# Table of minimum direct gaps for crystals that contain chlorine

The table lists the minimum direct gaps of 6 crystals that contain chlorine, which we calculate with PBEsol+D3(BJ) in GPAW. The crystal structures come from an earlier relaxation with r2SCAN+D3(BJ). The formula alone gives the mean atomic mass, so this column is not a calculated result.

```
crystal,structure,minimum direct gap (eV),mean atomic mass (u)
HgCl,I4/mmm,3.0,118.02
SrPbCl4,P4/nmm,3.4,72.77
Sn2AsPCl2,Pm,1.5,69.04
SiCl3,C2/m,4.9,33.61
CaMg2Cl6,C2/m,4.9,33.49
BeCl2,Ibam,6.7,26.64
```

- We see minimum direct gap and mean atomic mass move in opposite directions in most rows: a crystal with a larger minimum direct gap usually has a lower mean atomic mass.
- The tendency does not hold for HgCl and Sn2AsPCl2. Although HgCl has the larger minimum direct gap of the two, 3.0 eV against 1.5 eV, its mean atomic mass of 118.02 u is higher than the 69.04 u of Sn2AsPCl2.
- Of all entries, BeCl2 shows the largest minimum direct gap (6.7 eV) and Sn2AsPCl2 the smallest minimum direct gap (1.5 eV).